Each row gives one of 16 point defects in crystals that contain hafnium. The columns hold the distance to the site's neighbours, change in volume per atom and gap between filled and empty levels, as calculated with r2SCAN+D3(BJ)-ATM in the unnamed code.

\begin{tabular}{lrrrrr}
\hline
crystal & crystal structure & defect & mean distance to neighbours (Å) & change in volume (\%) & gap between filled and empty levels (eV) \\
\hline
HfS2 & CdI2 type & Bi-doped, cell of 27 atoms & 2.71 & 0.992 & 0.000 \\
ZrHf2S6 & P-3m1 & Cl-doped, cell of 36 atoms & 2.68 & -0.155 & 0.000 \\
HfS3 & P2\_1/m & Zr-doped, cell of 48 atoms & 2.64 & 0.175 & 1.451 \\
HfTi2Pt4Sb4 & I-42m & Ta-doped, cell of 44 atoms & 2.62 & 0.349 & 0.000 \\
ZrHf3Se3S5 & Cm & Sc-doped, cell of 24 atoms & 2.61 & -1.323 & 0.000 \\
HfPtSi & Pnma & 12.5\% Au & 2.54 & 0.638 & 0.000 \\
HfSnS4 & P-3m1 & 25\% Al & 2.45 & -3.157 & 0.000 \\
HfNb3O6 & R-3 & La-doped, cell of 40 atoms & 2.34 & 2.741 & 0.157 \\
ThHf2O6 & P-31m & 16.7\% N & 2.26 & 2.126 & 1.465 \\
Zr3Hf3N4O6 & Cm & C-doped, cell of 32 atoms & 2.18 & 0.645 & 0.560 \\
ZrHf2TiO8 & P-42m & Ta-doped, cell of 48 atoms & 2.18 & -0.448 & 0.307 \\
HfO2 & Pbca & 12.5\% Zr & 2.15 & 0.271 & 4.463 \\
HfSiO4 & I4\_1/amd & 12.5\% V & 2.11 & -1.379 & 1.397 \\
HfTi3O8 & Immm & Sn-doped, cell of 36 atoms & 2.05 & 1.329 & 2.449 \\
Hf3TiO8 & P-43m & Sb-doped, cell of 48 atoms & 2.01 & 1.279 & 0.631 \\
HfW2O8 & P-3m1 & Mo-doped, cell of 33 atoms & 1.76 & -0.103 & 4.111 \\
\hline
\end{tabular}

Where the distance to the site's neighbours is larger, the gap between filled and empty levels is mostly smaller. Zr-doped HfS3 has a larger distance to the site's neighbours than La-doped HfNb3O6, at 2.64 Å against 2.34 Å. Yet its gap between filled and empty levels is larger, at 1.451 eV against 0.157 eV. Averaged over the 9 crystals that contain oxygen, the gap between filled and empty levels is 1.727 eV. Averaged over all others, it is 0.207 eV.